Below are calculated outward shift of the neighbours, maximum shift of a host atom and defect formation energy for 7 aluminium vacancies in crystals that contain oxygen. The method throughout is SevenNet-l3i5+D3(BJ), and the code is SevenNet.

```
crystal,crystal structure,defect,mean outward shift of neighbours (Å),max. shift of a host atom (Å),defect formation energy (eV)
LiAlO2,R-3m,"Al vacancy, cell of 63 atoms",0.1,0.13,11.3
AlGaCu2O4,P-3m1,"Al vacancy, cell of 31 atoms",0.1,0.13,9.6
Al2O3,R-3c,"Al vacancy, cell of 39 atoms",0.1,0.18,4.1
ScAlIn2O6,R3,"Al vacancy, cell of 39 atoms",0.2,0.20,11.6
AlInO3,R3c,"Al vacancy, cell of 39 atoms",0.1,0.22,11.7
AlGaO3,R-3,"Al vacancy, cell of 39 atoms",0.2,0.26,12.0
LaYAl2O6,R32,"Al vacancy, cell of 39 atoms",0.1,0.56,11.6
```

There is a rough trend in the table: a larger maximum shift of a host atom mostly comes with a higher defect formation energy. Take the Al vacancy in Al2O3 (maximum shift of a host atom 0.18 Å, defect formation energy 4.1 eV) and the Al vacancy in LiAlO2 (maximum shift of a host atom 0.13 Å, defect formation energy 11.3 eV). The first has the larger maximum shift of a host atom, but its defect formation energy is lower, which goes against the trend. Defects are neutral throughout, and each energy is for atoms exchanged with the pure elements.